### Table of defect formation energy, maximum shift of a host atom, outward shift of the neighbours and density of states near the Fermi level, point defects in crystals that contain carbon

Calculated values of defect formation energy, maximum shift of a host atom, outward shift of the neighbours and density of states near the Fermi level for 8 point defects in crystals that contain carbon follow. Method: PBE. Program: unnamed code.

\begin{tabular}{lrrrrrr}
\hline
crystal & crystal structure & defect & defect formation energy (eV) & max. shift of a host atom (Å) & mean outward shift of neighbours (Å) & DOS within 0.4 eV of the Fermi level (states/eV per atom) \\
\hline
Nb6AlSiC4 & P-6m2 & Al vacancy, cell of 47 atoms & 2.784 & 0.07 & 0.0 & 0.41 \\
HfWCN & P3m1 & C vacancy, cell of 35 atoms & 2.288 & 0.04 & 0.0 & 0.40 \\
La2C3 & I-43d & La vacancy, cell of 39 atoms & 1.923 & 0.36 & 0.2 & 0.51 \\
Hf2CN & C2/m & C vacancy, cell of 31 atoms & 1.803 & 0.10 & 0.1 & 0.24 \\
Ti3WC4 & R-3m & W-on-Ti antisite (site 2 of 2), cell of 32 atoms & 1.237 & 0.02 & 0.0 & 0.32 \\
GeSn4C3 & R3m & Sn-on-Ge antisite, cell of 32 atoms & 0.795 & 0.16 & 0.2 & 0.22 \\
Si2GeC & Pmn2\_1 & Ge-on-C antisite, cell of 32 atoms & 0.590 & 0.36 & 0.3 & 0.17 \\
Ta7NbC8 & C2/m & C vacancy (site 3 of 4), cell of 31 atoms & 0.566 & 0.05 & 0.0 & 0.34 \\
\hline
\end{tabular}

In most cases, the maximum shift of a host atom is larger where the outward shift of the neighbours is larger.

All defects are taken as neutral, with energies for atoms exchanged with the pure elements.